### Films with (001) faces: surface energy and mean nearest-neighbour distance

Below are the surface energy and mean nearest-neighbour distance for 10 films with (001) faces. I computed every value with PBEsol in VASP.

\begin{tabular}{lrrrr}
\hline
crystal & crystal structure & film & surface energy (J/m²) & mean nearest-neighbour distance (Å) \\
\hline
TeO2(001) & P4\_32\_12 & 9.3 Å & 0.63 & 1.89 \\
Sr2TiO4(001) & I4/mmm & 18.8 Å & 0.72 & 2.11 \\
ZrC(001) & rock salt & 9.3 Å & 1.83 & 2.29 \\
YInN2(001) & I4\_1/amd & 9.3 Å & 1.12 & 2.29 \\
Fe(001) & bcc & 11.2 Å & 3.04 & 2.41 \\
NbIrSi(001) & Pnma & 3.6 Å & 2.80 & 2.44 \\
Nb5Te4(001) & I4/m & 3.6 Å & 1.33 & 2.70 \\
CdSb(001) & Pbca & 12.8 Å & 0.33 & 2.78 \\
Ag3Au(001) & Pmmn & 5.0 Å & 1.01 & 2.78 \\
LuBi(001) & rock salt & 6.1 Å & 0.56 & 3.07 \\
\hline
\end{tabular}

Of all rows, Fe(001) shows the highest surface energy, at 3.04 J/m². The lowest surface energy belongs to CdSb(001), at 0.33 J/m². The surface energy does not follow the mean nearest-neighbour distance in any obvious way here.